**Computed lattice parameter c, Poisson's ratio and elastic constant C12 for crystals with the rutile structure that contain oxygen**

This memo reports the lattice parameter c, Poisson's ratio and elastic constant C12 of 7 crystals with the rutile structure that contain oxygen. All values were calculated with PBE using CP2K.

```
crystal   c (Å)  Poisson's ratio  C12 (GPa)
TeO2     3.4529            0.348     127.39
SnO2     3.2893            0.284     128.94
HfO2     3.2223            0.289     189.85
RuO2     3.1272            0.331     237.27
NbO2     2.9401            0.314     232.11
SiO2     2.7006            0.204     174.15
WO2      2.6958            0.275     320.66
```

Of the crystals in the table, WO2 has the highest elastic constant C12, at 320.66 GPa, and TeO2 has the lowest, at 127.39 GPa. A tendency is apparent: where the lattice parameter c is larger, the elastic constant C12 is usually lower. One exception is RuO2, compared with SiO2. Although the lattice parameter c of RuO2 is larger (3.1272 Å against 2.7006 Å), its elastic constant C12 (237.27 GPa) is higher than that of SiO2 (174.15 GPa). SiO2 and WO2 have almost equal lattice parameters c, 2.7006 Å and 2.6958 Å. Their elastic constants C12, however, are clearly different: 174.15 GPa and 320.66 GPa.